Films with (100) faces compared by maximum atomic spin moment and work function

Here you will find 10 films with (100) faces, each with its maximum atomic spin moment and work function as calculated in VASP at the PBEsol level. Each crystal structure had first been relaxed with PBE, and these calculations build on that.

```
crystal       crystal structure                    film  max. spin moment of an atom (μB)  work function (eV)
CeAsS(100)               P4/nmm                   3.9 Å                              0.68                 4.3
Ni2Au(100)                 C2/m                  19.6 Å                              0.69                 5.2
TiVO4(100)                I-4m2                   7.5 Å                              1.03                 4.7
VO2(100)               P4_2/mnm                  13.7 Å                              1.26                 5.8
VAl3(100)                I4/mmm                   3.8 Å                              1.38                 4.4
MoO2(100)              P4_2/mnm                  11.7 Å                              1.71                 4.7
MnO2(100)                rutile                   8.9 Å                              2.82                 6.9
Mn2Al5(100)              P4/mbm                   8.8 Å                              2.84                 4.2
FePt2Mo(100)                  –  9 Å, Fe at the surface                              2.93                 4.9
FeCoPd(100)                I4mm                   4.3 Å                              3.00                 4.4
```

No clear link between the maximum atomic spin moment and the work function shows up in these results. Although the maximum atomic spin moment is almost the same for MnO2(100) and Mn2Al5(100), at 2.82 μB and 2.84 μB, the work function differs clearly: 6.9 eV against 4.2 eV. The 3 crystals that contain vanadium have a mean maximum atomic spin moment of 1.22 μB, the others one of 2.10 μB. The largest maximum atomic spin moment belongs to FeCoPd(100), and the smallest to CeAsS(100).